Films with (100) faces: calculated density of states near the Fermi level and surface energy

Calculations with PBEsol in the unnamed code give the density of states near the Fermi level and surface energy listed below for 8 films with (100) faces.

| crystal | crystal structure | film | DOS within 0.2 eV of the Fermi level (states/eV per atom) | surface energy (J/m²) |
|---|---|---|---|---|
| Ta4W(100) | I4/m | 3.6 Å | 1.263 | 3.116 |
| IrRu(100) | C2/m | 4.4 Å | 1.488 | 2.733 |
| Fe5Ni2(100) | C2/m | 4.1 Å | 1.189 | 2.654 |
| LaCuAuGe2(100) | I-4m2 | 10.7 Å | 0.418 | 1.303 |
| ThGe2(100) | Cmmm | 8.0 Å | 0.819 | 1.242 |
| PdPtGe2(100) | Pmn2_1 | 3.7 Å | 0.391 | 1.028 |
| PdSe2(100) | Pa-3 | 12.6 Å | 0.458 | 0.352 |
| TlCu2Te2(100) | I4/mmm | 3.9 Å | 0.471 | 0.316 |

The density of states near the Fermi level broadly follows the surface energy: where the surface energy is higher, the density of states near the Fermi level is mostly higher too. One exception concerns LaCuAuGe2(100) and TlCu2Te2(100). The surface energy is higher for LaCuAuGe2(100) (1.303 J/m²) than for TlCu2Te2(100) (0.316 J/m²), while the density of states near the Fermi level of LaCuAuGe2(100), at 0.418 states/eV per atom, is lower than that of TlCu2Te2(100), at 0.471 states/eV per atom.